## Calculated estimated Vickers hardness and longitudinal speed of sound of crystals of three elements

We calculated the estimated Vickers hardness and longitudinal speed of sound of 10 crystals of three elements with PET-OMat-S, using UPET 0.3.1, and collected the results in the table below. Unlike the other columns, the mean atomic mass is simply worked out from the formula.

```
crystal	estimated Vickers hardness (GPa)	mean atomic mass (u)	longitudinal speed of sound (km/s)
GaAl3N4 (P-43m)	18.04	25.8	9.38
Si4SnC5 (P3m1)	22.70	29.1	9.54
Ga3AlN4 (P-43m)	16.67	36.5	7.78
Al5As2P3 (R3m)	6.58	37.8	6.83
Al7As6P (R3m)	6.17	47.8	6.00
Al4SbAs3 (Amm2)	5.36	56.8	5.38
Ga2InP3 (P3m1)	6.02	57.9	5.36
Al5Sb4P (Imm2)	4.65	65.3	4.94
Al3In2As5 (R3m)	4.87	68.5	4.79
Si2Ge3Sn3 (Fmm2)	5.13	78.8	4.49
```

There is a tendency for a higher longitudinal speed of sound to come with a lower mean atomic mass, with some exceptions. One exception is Si4SnC5 compared with GaAl3N4: Si4SnC5 has the higher longitudinal speed of sound of the two (9.54 km/s against 9.38 km/s), yet its mean atomic mass is higher (29.1 u against 25.8 u). Looking at the longitudinal speed of sound, Si4SnC5 comes out on top with 9.54 km/s, and Si2Ge3Sn3 comes last with 4.49 km/s.